# Minimum direct gap and ionisation energy in a set of single layers that contain iodine

What follows is a table of 9 single layers that contain iodine with their minimum direct gap and ionisation energy. None of the values is measured. All were calculated at the r2SCAN level using GPAW. Before these calculations, the structures had been relaxed with a different method, PBEsol.

```
crystal    minimum direct gap (eV)  ionisation energy (eV)
NaGaI4                         1.4                   6.256
NaAlI4                         2.4                   6.138
NaInI4                         2.0                   6.550
NaScI4                         1.9                   6.369
CdI2                           3.2                   6.605
ZrHfP2ICl                      1.5                   5.804
CaI2                           4.9                   6.998
SnI2                           2.7                   5.957
MgI2                           4.8                   6.691
```

The ionisation energy spans from 5.804 eV for ZrHfP2ICl up to 6.998 eV for CaI2. There is a tendency here: where the minimum direct gap is larger, the ionisation energy is mostly higher as well. The tendency does not always hold. For SnI2 the minimum direct gap is 2.7 eV, for NaScI4 it is 1.9 eV. The ionisation energy of SnI2 is 5.957 eV, which is lower than the 6.369 eV of NaScI4.